Results for crystals of space group P4/nmm that contain chlorine: formation energy and lattice parameter a

This table contains 9 crystals of space group P4/nmm that contain chlorine. Their formation energy and lattice parameter a were not taken from experiment but calculated with MACE-MPA-0 in MACE. The mean atomic mass listed in the table follows from the formula of each crystal rather than from the computed results.

\begin{tabular}{lrrr}
\hline
crystal & formation energy (eV/atom) & mean atomic mass (u) & a (Å) \\
\hline
YClO & -3.2044 & 46.79 & 3.9794 \\
CsLiCl2 & -1.9989 & 52.69 & 4.9421 \\
BaMgPCl & -1.3258 & 57.01 & 4.9159 \\
BaHCl & -1.6845 & 57.93 & 4.3918 \\
LaClO & -3.3324 & 63.45 & 4.1203 \\
CsCuCl2 & -1.2533 & 66.84 & 4.8771 \\
BaMgAsCl & -1.3396 & 68.00 & 5.1034 \\
CsAgCl2 & -1.3358 & 77.92 & 5.1528 \\
BaMgBiCl & -1.1563 & 101.52 & 5.7508 \\
\hline
\end{tabular}

A tendency is seen for the mean atomic mass to be higher where the lattice parameter a is larger. Against this tendency, the mean atomic mass of CsLiCl2 (52.69 u) is lower than that of LaClO (63.45 u), even though the lattice parameter a of CsLiCl2 (4.9421 Å) is larger than that of LaClO (4.1203 Å). Of all entries, BaMgBiCl has the largest lattice parameter a, at 5.7508 Å, and YClO the smallest, at 3.9794 Å.